Calculated band gaps of crystals of space group P2

This memo collects calculated band gaps for 10 crystals of space group P2. The calculations were run with TPSS in VASP 6.6.1. The crystal structures had been relaxed with PBE before these calculations were run. The mean atomic mass in the table is not a result of the calculations. It follows directly from the formula.

| crystal | band gap (eV) | mean atomic mass (u) |
|---|---|---|
| SnSiO4 | 2.93 | 35.1 |
| ZrHfTi2O8 | 2.87 | 41.1 |
| SiSnS4 | 1.72 | 45.8 |
| MgCuW2O8 | 0.00 | 48.6 |
| MgZnW2O8 | 3.03 | 48.8 |
| MgHfTa2O8 | 3.99 | 57.7 |
| MgHgW2O8 | 2.42 | 60.0 |
| HfTa2ZnO8 | 3.78 | 61.1 |
| SiSnSe4 | 1.08 | 77.1 |
| TaVTe4Se4 | 0.00 | 105.8 |

Splitting the table by whether the crystals contain hafnium gives 3 crystals with a mean band gap of 3.55 eV, and a mean of 1.60 eV for the rest. In this table, the band gap and the mean atomic mass show no clear relation to each other.